Values of longitudinal speed of sound and elastic constant C33 across crystals of space group P3m1

The table below holds the longitudinal speed of sound and elastic constant C33 of 15 crystals of space group P3m1, obtained from SevenNet-l3i5 calculations performed in SevenNet 0.13.0.

| crystal | longitudinal speed of sound (km/s) | C33 (GPa) |
|---|---|---|
| Si3Sn5 | 3.917 | 88.90 |
| MgZnCd2S4 | 4.551 | 98.26 |
| Al3CuAg | 4.607 | 100.93 |
| Al2InAsP2 | 5.398 | 127.89 |
| TaGeSnC | 3.835 | 167.46 |
| LuYO3 | 4.970 | 169.34 |
| AlIn3N4 | 5.981 | 248.31 |
| TiNbC | 6.046 | 257.91 |
| Nb2GeC | 4.748 | 281.58 |
| CdSiN2 | 6.121 | 320.03 |
| YScAlN3 | 7.907 | 376.63 |
| ZrNbCN | 7.984 | 491.64 |
| Al2GaB3N6 | 8.914 | 521.18 |
| HfVCN | 6.659 | 527.84 |
| TiMo3CN3 | 7.514 | 660.56 |

Among these crystals, the elastic constant C33 of TiMo3CN3 is highest, at 660.56 GPa. That of Si3Sn5 is lowest, at 88.90 GPa. A higher elastic constant C33 mostly goes with a higher longitudinal speed of sound. The trend does not hold for TaGeSnC and MgZnCd2S4. Although the elastic constant C33 of TaGeSnC is higher (167.46 GPa versus 98.26 GPa), its longitudinal speed of sound, 3.835 km/s, is lower than that of MgZnCd2S4, 4.551 km/s. The comparison of Nb2GeC with Al2InAsP2 shows the same kind of deviation, as Nb2GeC has a higher elastic constant C33, 281.58 GPa compared with 127.89 GPa, and nevertheless a lower longitudinal speed of sound, 4.748 km/s compared with 5.398 km/s. Al2GaB3N6 and HfVCN have nearly the same elastic constant C33 (521.18 GPa and 527.84 GPa) but clearly different longitudinal speeds of sound (8.914 km/s and 6.659 km/s). The 7 crystals that contain nitrogen have a mean elastic constant C33 of 449.46 GPa, the others one of 161.53 GPa.